This table holds calculated mean nearest-neighbour distance, maximum zone-centre phonon frequency without LO shift and density for 12 crystals that contain silicon. The method is PET-MAD-S 1.6, and the program is UPET. Unlike the other columns, mean atomic mass is taken from the formula rather than calculated.

| crystal | structure | mean nearest-neighbour distance (Å) | max. phonon at Γ, no LO shift (cm⁻¹) | density (g/cm³) | mean atomic mass (u) |
|---|---|---|---|---|---|
| TaSi2 | Fddd | 2.55 | 419 | 9.2 | 79.0 |
| Mg4SiGe | R-3m | 2.74 | 293 | 2.6 | 33.0 |
| V2W2Si5Ge3 | Pm | 2.56 | 405 | 8.4 | 69.0 |
| ZrSiO4 | F-43m | 1.67 | 1051 | 2.2 | 30.6 |
| ZrHfSiGe | Pmn2_1 | 2.62 | 336 | 8.6 | 92.6 |
| Si3Pb3N8 | Pm | 1.85 | 1009 | 7.0 | 58.4 |
| CaAu2SiS4 | I222 | 2.28 | 497 | 5.2 | 73.8 |
| SiPbP2 | P3m1 | 2.36 | 506 | 4.5 | 74.3 |
| Si11Sn5 | Pm | 2.44 | 474 | 3.9 | 56.4 |
| HfSiO4 | I4_1/amd | 1.71 | 1000 | 6.9 | 45.1 |
| Si5Pb3 | Cm | 2.53 | 489 | 6.1 | 95.3 |
| W4Si5C3 | Cm | 2.12 | 776 | 10.5 | 76.0 |

By and large, the crystals with the higher maximum zone-centre phonon frequency without LO shift are those with the smaller mean nearest-neighbour distance. Si3Pb3N8 and HfSiO4 break the pattern. The maximum zone-centre phonon frequency without LO shift of Si3Pb3N8 is higher (1009 cm⁻¹ against 1000 cm⁻¹), but its mean nearest-neighbour distance is larger (1.85 Å against 1.71 Å).